# Calculated density of states near the Fermi level and Fermi velocity for crystals that contain aluminium

Here we turn to 9 crystals that contain aluminium. Their density of states near the Fermi level and Fermi velocity, as calculated with PBE in GPAW, are listed in the table that follows. All crystal structures had first been relaxed with PBEsol, and the calculations were then carried out on those structures. The mean atomic mass in the table is not a result of the calculations but follows directly from the formula.

```
crystal    structure  DOS within 0.2 eV of the Fermi level (states/eV per atom)  mean Fermi velocity (×10⁵ m/s)  mean atomic mass (u)
MnAlFePt       F-43m                                                      0.558                           1.578                 83.21
AlRu3           Immm                                                      0.911                           3.223                 82.55
NbAl        I4_1/amd                                                      0.544                           4.350                 59.94
AlCoCu2         P3m1                                                      0.707                           3.291                 53.25
AlCo3     Cu3Au type                                                      1.554                           1.607                 50.95
AlGe            Cmmm                                                      0.438                          13.848                 49.81
Sc2ZnAl       P4/mmm                                                      0.628                           3.251                 45.57
Al2NiCu       P4/mmm                                                      0.225                           8.784                 44.05
LiAl2Rh      Heusler                                                      0.370                           8.178                 40.95
```

The density of states near the Fermi level ranges from 0.225 states/eV per atom for Al2NiCu up to 1.554 states/eV per atom for AlCo3. We can see a general tendency here: where the density of states near the Fermi level is higher, the Fermi velocity is mostly lower. AlRu3 is one case that doesn't fit. Its density of states near the Fermi level of 0.911 states/eV per atom is higher than the 0.558 states/eV per atom of MnAlFePt. Its Fermi velocity of 3.223 ×10⁵ m/s is higher than the 1.578 ×10⁵ m/s of MnAlFePt.